The entries in the table are the minimum direct gaps of 6 crystals that contain bismuth, computed with BLYP in SIESTA. These calculations start from structures relaxed with PBEsol, not with the method used for the properties themselves. No calculation enters the mean atomic mass. It follows from the formula of each crystal.

```
crystal           mean atomic mass (u)  minimum direct gap (eV)
LaScAlBiO6 (R3)                   51.6                     2.73
La2AlBiO6 (I4/m)                  61.0                     2.65
NaTi2BiO6 (P4mm)                  42.4                     2.44
NaSn2BiO6 (Cmm2)                  56.5                     1.84
InBiO3 (R32)                      74.4                     1.82
AlBiO4 (P-42_1m)                  50.0                     0.53
```

The largest minimum direct gap in the table belongs to LaScAlBiO6 (2.73 eV), the smallest to AlBiO4 (0.53 eV). The mean atomic mass does not follow the minimum direct gap in any recognisable way here. With 1.84 eV and 1.82 eV, NaSn2BiO6 and InBiO3 are close in minimum direct gap, yet their mean atomic mass is 56.5 u and 74.4 u respectively.